# Distance to the site's neighbours and gap between filled and empty levels for a set of selenium-doped crystals that contain tellurium

The distance to the site's neighbours and gap between filled and empty levels of 10 selenium-doped crystals that contain tellurium were calculated with PBE in VASP 6.6.1, and the results are collected in the following table.

| crystal | crystal structure | defect | mean distance to neighbours (Å) | gap between filled and empty levels (eV) |
|---|---|---|---|---|
| MgTe | zinc blende | Se-doped, cell of 32 atoms | 2.64 | 2.26 |
| MgCdTe2 | P-4m2 | Se-doped, cell of 32 atoms | 2.68 | 1.34 |
| ZnTe | zinc blende | Se-doped, cell of 32 atoms | 2.53 | 1.03 |
| Mg2Cd3Te5 | R3m | Se-doped, cell of 30 atoms | 2.72 | 0.97 |
| BiSb3Te3S3 | – | Se-doped, sheet, cell of 20 atoms | 3.03 | 0.81 |
| Bi3SbTe6 | – | Se-doped, sheet, cell of 20 atoms | 3.16 | 0.77 |
| BiSbTe3 | – | Se-doped, sheet, cell of 20 atoms | 2.88 | 0.77 |
| Pb2TeS | R-3m | Se-doped, −1.5% biaxial strain in the (0001) plane, cell of 28 atoms | 3.09 | 0.36 |
| La2Sb2TeS | P4/nmm | Se-doped, cell of 24 atoms | 3.07 | 0.03 |
| Cd3HgTe4 | R3m | Se-doped, cell of 32 atoms | 2.74 | 0.03 |

A larger gap between filled and empty levels is, for most entries, accompanied by a smaller distance to the site's neighbours. One exception concerns Se-doped Bi3SbTe6 and Se-doped Cd3HgTe4. The gap between filled and empty levels is larger for Se-doped Bi3SbTe6 (0.77 eV) than for Se-doped Cd3HgTe4 (0.03 eV), whereas the distance to the site's neighbours is larger for Se-doped Bi3SbTe6 (3.16 Å) than for Se-doped Cd3HgTe4 (2.74 Å). Among the entries, 3 crystals contain magnesium. Their mean gap between filled and empty levels is 1.52 eV, against 0.54 eV for the rest of the table.